Point defects in crystals that contain cobalt: maximum shift of a host atom, density of states near the Fermi level, defect formation energy and outward shift of the neighbours

Below are the maximum shift of a host atom, density of states near the Fermi level, defect formation energy and outward shift of the neighbours of 8 point defects in crystals that contain cobalt, as calculated using PBEsol in Quantum ESPRESSO.

```
crystal   crystal structure                                                       defect  max. shift of a host atom (Å)  DOS within 0.4 eV of the Fermi level (states/eV per atom)  defect formation energy (eV)  mean outward shift of neighbours (Å)
Co3NiSi8               Cmmm            Ni-on-Co antisite (site 2 of 2), cell of 24 atoms                            0.0                                                       0.22                         0.165                                  0.03
TiNbCo4               F-43m                          Ti-on-Nb antisite, cell of 24 atoms                            0.0                                                       1.43                        -0.418                                 -0.01
V2Co3Si4              P-3m1                  Co vacancy (next to 8 Si), cell of 35 atoms                            0.1                                                       0.53                         2.760                                 -0.02
Al3CoCu2             P4/mmm  Co-on-Al antisite (next to 6 Al and 8 Cu), cell of 24 atoms                            0.1                                                       0.43                         0.298                                 -0.02
HfCo2           cubic Laves                                 Hf vacancy, cell of 23 atoms                            0.4                                                       1.24                         2.367                                 -0.04
Zn11Co2               I-43m                   Zn vacancy (site 2 of 3), cell of 25 atoms                            0.2                                                       0.48                         0.870                                 -0.09
NbCo3            Cu3Au type                                 Nb vacancy, cell of 31 atoms                            0.1                                                       1.02                         3.481                                 -0.11
LiSc2Co             Heusler                                 Sc vacancy, cell of 31 atoms                            1.0                                                       0.75                         1.933                                 -0.44
```

- For outward shift of the neighbours, the extremes are the Ni-on-Co antisite in Co3NiSi8 at 0.03 Å and the Sc vacancy in LiSc2Co at -0.44 Å, the former being the largest and the latter the smallest in the table.
- Broadly, maximum shift of a host atom and outward shift of the neighbours move in opposite directions: where the maximum shift of a host atom is larger, the outward shift of the neighbours is usually smaller.
- This does not hold for every pair. The Hf vacancy in HfCo2 has the larger maximum shift of a host atom (0.4 Å against 0.1 Å for the Nb vacancy in NbCo3), yet its outward shift of the neighbours is larger: -0.04 Å against -0.11 Å.

All defects are taken as neutral. Energies refer to exchange of atoms with the pure elements.